This entry records the elastic constant C13, maximum zone-centre phonon frequency without LO shift and Debye temperature of 8 crystals of space group P4/mmm that contain tungsten. The values came from PET-MAD-S 1.6 calculations run in UPET.

```json
[
  {"crystal": "RbWN2F", "C13 (GPa)": 38, "max. phonon at Γ, no LO shift (cm⁻¹)": 497.02, "elastic Debye temperature (K)": 529.28},
  {"crystal": "Ti3Zn2W", "C13 (GPa)": 103, "max. phonon at Γ, no LO shift (cm⁻¹)": 264.00, "elastic Debye temperature (K)": 315.84},
  {"crystal": "TiAl2W", "C13 (GPa)": 108, "max. phonon at Γ, no LO shift (cm⁻¹)": 330.05, "elastic Debye temperature (K)": 399.57},
  {"crystal": "TaW2Mo3", "C13 (GPa)": 136, "max. phonon at Γ, no LO shift (cm⁻¹)": 237.60, "elastic Debye temperature (K)": 346.06},
  {"crystal": "Al5AgWMo", "C13 (GPa)": 76, "max. phonon at Γ, no LO shift (cm⁻¹)": 361.94, "elastic Debye temperature (K)": 479.66},
  {"crystal": "W3MoO12", "C13 (GPa)": 45, "max. phonon at Γ, no LO shift (cm⁻¹)": 964.23, "elastic Debye temperature (K)": 593.05},
  {"crystal": "CrWO6", "C13 (GPa)": 53, "max. phonon at Γ, no LO shift (cm⁻¹)": 854.87, "elastic Debye temperature (K)": 679.20},
  {"crystal": "TaWGe4", "C13 (GPa)": 74, "max. phonon at Γ, no LO shift (cm⁻¹)": 246.15, "elastic Debye temperature (K)": 445.20}
]
```

TaW2Mo3 came out with the highest elastic constant C13 (136 GPa), while RbWN2F had the lowest elastic constant C13 (38 GPa). The table showed a tendency for the elastic constant C13 to be lower in crystals whose Debye temperature was higher. One case ran the other way: CrWO6, with the higher Debye temperature (679.20 K against 529.28 K for RbWN2F), had an elastic constant C13 of 53 GPa, higher than the 38 GPa of RbWN2F.